Crystals that contain magnesium: band gaps

In this exercise we look at 11 crystals that contain magnesium. Their band gaps were calculated with HSE06@PBE, using GPAW 26.7.0, and are listed in the table. Before these calculations, the structures had been relaxed with another method, LDA. One column is not a calculated result: the mean atomic mass, which is fixed by the formula.

| crystal | structure | mean atomic mass (u) | band gap (eV) |
|---|---|---|---|
| Mg2ZnO3 | P-3m1 | 27.00 | 5.272 |
| MgS | P4_2/mnm | 28.18 | 4.562 |
| MgZnO2 | Cm | 30.42 | 3.875 |
| MgZn5O6 | P3m1 | 37.27 | 2.897 |
| MgZnSe2 | P3m1 | 61.91 | 2.774 |
| Mg3Cd4HgS8 | Pm | 61.23 | 2.418 |
| MgZn2CdO4 | Pm | 41.43 | 2.397 |
| MgZnCd4Se3S3 | Pm | 72.70 | 2.078 |
| MgSiAs2 | Pna2_1 | 50.56 | 2.056 |
| Mg3Cd4HgSe8 | Pm | 84.68 | 1.779 |
| Mg3Cd4HgTe8 | Pm | 109.00 | 1.737 |

At the top of the range of band gap is Mg2ZnO3 with 5.272 eV. At the bottom is Mg3Cd4HgTe8 with 1.737 eV. On the whole, the mean atomic mass is lower where the band gap is larger.

Compare MgZnSe2 with MgZn2CdO4. The band gap of MgZnSe2 is larger (2.774 eV against 2.397 eV), while its mean atomic mass is higher (61.91 u against 41.43 u). The series Mg3Cd4HgS8 2.418 eV, Mg3Cd4HgSe8 1.779 eV, Mg3Cd4HgTe8 1.737 eV replaces one element by the next in its group, and each step lowers the band gap. The 5 crystals that contain cadmium have a mean band gap of 2.082 eV. For the others, the mean is 3.573 eV.